This section records the formation energy, bulk modulus and Young's modulus calculated for 10 crystals of space group Ama2. All values came from PET-OMAD-S calculations carried out in UPET.

```
crystal,formation energy (eV/atom),bulk modulus (GPa),Young's modulus (GPa)
TaNbC2,-0.2559,263.96,310
Ta2PtW,-0.2968,246.81,242
NbV2As,-0.3980,178.13,232
Cu2AuSn,-0.0265,108.50,76
ZnSnAs2,-0.1336,57.18,73
Cd2SiSnAs4,-0.0612,56.70,62
CdCu2SnTeSe3,-0.2806,55.35,50
Zn2SnPbSb2As2,0.0124,47.72,53
ZnCuAgSnTe4,-0.1306,46.33,39
Al2CdTe2Se2,-0.5330,32.63,43
```

The formation energy ranged from -0.5330 eV/atom for Al2CdTe2Se2 to 0.0124 eV/atom for Zn2SnPbSb2As2. No clear relation between the formation energy and the Young's modulus was apparent in this table. Averaged over the 6 crystals that contain tin, the formation energy was -0.1033 eV/atom, and over the remaining ones -0.3709 eV/atom.

It should be kept in mind that calculations of this kind did not establish that each crystal could be prepared, and some existed only in theory.